The table below lists the maximum gap near the Fermi level and maximum atomic spin moment of 12 point defects in crystals that contain scandium, as calculated with PBE in Quantum ESPRESSO 7.5. The atomic positions and cell shapes had been optimized beforehand with PBEsol.

| crystal | crystal structure | defect | max. gap near the Fermi level (eV) | max. spin moment of an atom (μB) |
|---|---|---|---|---|
| ScAlO3 | R3c | Sc vacancy, cell of 39 atoms | 4.359 | 0.39 |
| ScAlGa2O6 | R3 | 16.7% N | 2.686 | 0.56 |
| ScTaO4 | I4_1md | W-doped, cell of 36 atoms | 2.662 | 0.33 |
| Sc3GaN4 | P-43m | F interstitial, cell of 33 atoms | 2.566 | 0.12 |
| ScAuO2 | R-3m | Pb-doped, cell of 28 atoms | 2.296 | 0.07 |
| ScGa2InO6 | P-3m1 | Cd-doped, cell of 30 atoms | 1.921 | 0.22 |
| LaSc2BiO6 | R3 | 25% Zr | 1.864 | 0.13 |
| Sc2ZnSnO6 | R3 | 16.7% N | 1.835 | 0.60 |
| ScAl2InN4 | I-4 | 25% Cd, −1% biaxial strain in the (001) plane | 1.691 | 0.16 |
| ScAl2N3 | P3m1 | Sc vacancy, cell of 23 atoms | 1.688 | 0.51 |
| ScAl3In2N6 | P31m | In vacancy, cell of 35 atoms | 1.372 | 0.50 |
| Sc2AlN3 | Cmc2_1 | Pb-doped, cell of 36 atoms | 0.861 | 0.10 |

Among the crystals in the table, Sc2ZnSnO6 with 16.7% N has the largest maximum atomic spin moment, at 0.60 μB, while Pb-doped ScAuO2 has the smallest, at 0.07 μB. No clear relation between the maximum gap near the Fermi level and the maximum atomic spin moment appears in this table.